# Volume per atom, elastic constant C12 and elastic constant C13 of crystals that contain yttrium

Collected below are 7 crystals that contain yttrium and their volume per atom, elastic constant C12 and elastic constant C13, each value the result of a PET-OMAD-S calculation in UPET 0.3.1. A word of caution: calculations like these do not show that each crystal can be made, and some have never existed outside of paper.

```
crystal            volume per atom (Å³)  C12 (GPa)  C13 (GPa)
YSc2Ga2N5 (R3m)                   11.04      135.2      93.89
YNbBe2Ge2 (P-3m1)                 15.19       67.0      59.81
YAgO2 (P6_3/mmc)                  16.14       56.6      78.19
YRu2Si2 (I4/mmm)                  16.23       96.5     107.25
Y4Pd4SiBi (P4/m)                  20.99       69.9      79.66
NaYBi6 (P4/mmm)                   29.12       44.4      46.43
Rb3Y2P3 (R-3m)                    41.34       24.1       8.81
```

By and large, the larger the volume per atom, the lower the elastic constant C12. The tendency has exceptions, among them YRu2Si2 and YNbBe2Ge2. Although the volume per atom of YRu2Si2 is larger, at 16.23 Å³ against 15.19 Å³, its elastic constant C12 is higher: 96.5 GPa against 67.0 GPa. Looking at volume per atom alone, Rb3Y2P3 leads with 41.34 Å³, and YSc2Ga2N5 trails with 11.04 Å³.